# Crystals of space group P4/mmm: calculated elastic constant C13 and bulk modulus

The table below lists the elastic constant C13 and bulk modulus of 14 crystals of space group P4/mmm. All values were calculated with EAM in LAMMPS.

| crystal | C13 (GPa) | bulk modulus (GPa) |
|---|---|---|
| WMo3 | 198.37 | 295.2 |
| Fe6CoPt5 | 186.24 | 188.3 |
| Fe4Co3Pd | 168.87 | 185.5 |
| Fe4Co5Ni | 167.42 | 179.3 |
| Fe4Co3Ni | 158.42 | 172.1 |
| Fe6CoPd5 | 154.53 | 168.2 |
| FeCo2Pd | 147.85 | 165.8 |
| MgAuPd6 | 139.66 | 150.9 |
| AlFeNi6 | 118.81 | 141.0 |
| Fe5Co2Ni3 | 127.33 | 140.3 |
| CoCuAg2 | 120.34 | 134.9 |
| FeAg | 114.01 | 134.0 |
| Fe2NiCu | 121.90 | 132.2 |
| Ti4NiCu5 | 107.89 | 114.5 |

In most cases, a crystal whose bulk modulus is higher also has an elastic constant C13 that is higher. The trend does not hold for AlFeNi6 and Fe2NiCu. Although the bulk modulus of AlFeNi6 is higher (141.0 GPa compared with 132.2 GPa), its elastic constant C13 of 118.81 GPa is lower than the 121.90 GPa of Fe2NiCu. The 3 crystals that contain copper have a mean elastic constant C13 of 116.71 GPa, while the others have a mean of 152.86 GPa.